Results for point defects in crystals that contain sulfur: distance to the site's neighbours and change in volume per atom

We computed the distance to the site's neighbours and change in volume per atom of 11 point defects in crystals that contain sulfur at the r2SCAN level in VASP, and the table gathers the values.

| crystal | crystal structure | defect | mean distance to neighbours (Å) | change in volume (%) |
|---|---|---|---|---|
| InS | Pnnm | 25% Pb | 2.85 | −2.7 |
| BaCu2S2 | I4/mmm | Sr-doped, cell of 25 atoms | 3.22 | −1.2 |
| Cd3HgS4 | P-43m | Ga-doped, cell of 32 atoms | 2.32 | −0.6 |
| ScAl2InS6 | R3 | Ga-doped, cell of 40 atoms | 2.49 | 0.4 |
| MgZn4S5 | R3m | 20% P | 2.48 | 0.6 |
| Pb2SeS | P4/nmm | Sb-doped, cell of 32 atoms | 3.10 | 0.9 |
| AlInS3 | P6_3/mmc | 25% Sn | 2.70 | 1.1 |
| Mg2ZnCdS4 | R3m | Cl-doped, cell of 32 atoms | 2.77 | 1.1 |
| Cd5Te4S | R3m | Tl-doped, cell of 30 atoms | 2.91 | 1.6 |
| NaLi3S2 | Fd-3m | Sr-doped, cell of 24 atoms | 3.14 | 6.6 |
| CuSbS2 | Pnma | 12.5% I | 2.64 | 7.4 |

We find no clear relation between the change in volume per atom and the distance to the site's neighbours in this table. The distance to the site's neighbours ranges from 2.32 Å for Ga-doped Cd3HgS4 to 3.22 Å for Sr-doped BaCu2S2.